Table of calculated formation energies: crystals of three elements

For 6 crystals of three elements, the formation energies were calculated with r2SCAN, using GPAW 26.7.0. The results are given in the table below. The mean atomic mass column follows from the chemical formula and does not depend on the calculations.

| crystal | structure | formation energy (eV/atom) | mean atomic mass (u) |
|---|---|---|---|
| BaAg2O2 | I4_1/amd | -1.25 | 77.0 |
| InPbI3 | Cmcm | -0.81 | 140.5 |
| In3Ru2Pb | Pmma | -0.02 | 125.6 |
| CoRu4Mo3 | C2 | 0.14 | 93.9 |
| Al3Sb2As | Imm2 | -0.38 | 66.6 |
| MnW3B8 | Pm | -0.30 | 57.7 |

In this table, the mean atomic mass and the formation energy show no clear relation to each other. Of the crystals in the table, CoRu4Mo3 has the highest formation energy, at 0.14 eV/atom, and BaAg2O2 has the lowest, at -1.25 eV/atom.